Calculated density and volume per atom for crystals of two elements

This table holds density and volume per atom for 14 crystals of two elements. The values come from WC calculations run in SIESTA. The column for mean atomic mass is taken from the formula, not from the calculations.

| crystal | structure | density (g/cm³) | mean atomic mass (u) | volume per atom (Å³) |
|---|---|---|---|---|
| AgW2 | Fmmm | 16.3 | 158.5 | 16.19 |
| TaAs | zinc blende | 9.0 | 127.9 | 23.59 |
| NiRu5 | P-3m1 | 11.9 | 94.0 | 13.08 |
| LuF3 | ReO3 type | 5.0 | 58.0 | 19.40 |
| Al3Ag | P-6m2 | 4.8 | 47.2 | 16.41 |
| Ti3Hg | Pm-3n | 8.4 | 86.0 | 16.94 |
| InCu3 | P-3m1 | 8.9 | 76.4 | 14.29 |
| NbP | rock salt | 6.4 | 61.9 | 16.02 |
| TiO2 | P6_222 | 2.2 | 26.6 | 19.65 |
| LuN | rock salt | 12.0 | 94.5 | 13.08 |
| Ni3Pt | Pmmm | 13.1 | 92.8 | 11.76 |
| MgO | P6_3/mmc | 3.0 | 20.2 | 11.34 |
| SiGe5 | P3m1 | 4.7 | 65.2 | 22.85 |
| NiCu | Cmmm | 9.3 | 61.1 | 10.86 |

The highest density in the table belongs to AgW2, at 16.3 g/cm³. At the other end is TiO2, with 2.2 g/cm³. The mean atomic mass and the density tend to rise together: a higher mean atomic mass usually comes with a higher density.

The tendency does not hold for TaAs and Ni3Pt. The mean atomic mass of TaAs is higher, at 127.9 u against 92.8 u, but its density is lower: 9.0 g/cm³ against 13.1 g/cm³. The lower density of TaAs comes from its larger volume per atom: 23.59 Å³ for TaAs and 11.76 Å³ for Ni3Pt. This outweighs the heavier atoms of TaAs. For the 3 crystals that contain nickel, the mean density is 11.4 g/cm³. For all other crystals it is 7.3 g/cm³.